Table of formation energy, effective electron mass and effective hole mass for crystals of space group I-4m2

For 11 crystals of space group I-4m2, the table gives the formation energy, effective electron mass and effective hole mass as calculated with PBE in VASP 6.6.1.

```
crystal      formation energy (eV/atom)  electron mass (mₑ)  hole mass (mₑ)
TaAlSi2O8                       −2.7192               1.323           1.971
YScAl2Ga4N8                     −0.8498               0.227           1.520
LuNbGe2O8                       −2.3015               2.008           1.432
Sc2AlInN4                       −1.0385               0.480           0.710
La3Ti2N3O4                      −2.5111               0.472           0.610
ZnPb2Se2S                       −0.4293               0.543           0.593
Al2TlP3                         −0.3205               0.114           0.220
ZnCd2Se2S                       −0.6443               0.082           0.204
AlIn2N3                         −0.3360               0.071           0.165
Cd5Te3Se2                       −0.5105               0.047           0.126
GaIn4P5                         −0.2546               0.047           0.114
```

With −0.2546 eV/atom, GaIn4P5 has the highest formation energy of all, while the formation energy of TaAlSi2O8, −2.7192 eV/atom, is the lowest in the table. Crystals with a larger effective hole mass tend to have a lower formation energy, though not without exception. The tendency does not hold for YScAl2Ga4N8 and La3Ti2N3O4. Although YScAl2Ga4N8 has a larger effective hole mass (1.520 mₑ, compared with 0.610 mₑ), its formation energy is higher: −0.8498 eV/atom against −2.5111 eV/atom. Averaged over the 3 crystals that contain oxygen, the formation energy is −2.5106 eV/atom. Over the remaining crystals it is −0.5479 eV/atom.